**Density of states near the Fermi level, change in volume per atom and distance to the site's neighbours for a set of point defects in crystals that contain tungsten**

The following 10 point defects in crystals that contain tungsten were calculated with PBEsol, using VASP 6.6.1. For each crystal the table shows the density of states near the Fermi level, change in volume per atom and distance to the site's neighbours.

```
crystal,crystal structure,defect,DOS within 0.4 eV of the Fermi level (states/eV per atom),change in volume (%),mean distance to neighbours (Å)
WSi2,I4/mmm,"25% Sn, +2% biaxial strain in the (001) plane",0.2,6.31,2.7264
Ti4WC5,R-3m,5% S,0.3,2.10,2.2962
W3MoSi8,P2/m,12.5% As,0.2,2.00,2.6519
W3Mo5N8,P-6m2,4.17% S,0.4,1.77,2.3051
WMoSi4,Cmme,12.5% Ge,0.1,1.45,2.6364
WB2,P6_3/mmc,4.17% O,0.3,1.42,1.6863
Ta2WMo2,I4mm,10% Pb,0.6,1.23,2.8487
WMoN2,Pmn2_1,6.25% O,0.4,0.31,2.2160
GaW3,Pm-3n,"Al-doped, cell of 32 atoms",0.4,0.05,2.7660
TaW2N3,Amm2,"16.7% C, −1.5% biaxial strain in the (100) plane",0.3,-0.56,2.1669
```

The distance to the site's neighbours is largest for Ta2WMo2 with 10% Pb (2.8487 Å) and smallest for WB2 with 4.17% O (1.6863 Å). Sorting the table by distance to the site's neighbours does not bring the change in volume per atom into any recognizable order. The 3 crystals that contain silicon have a mean distance to the site's neighbours of 2.6716 Å, compared with 2.3265 Å for the others. With distances to the site's neighbours of 2.7264 Å and 2.7660 Å, WSi2 with 25% Sn and Al-doped GaW3 are hardly different in this respect. Their changes in volume per atom, 6.31 % and 0.05 %, are clearly apart.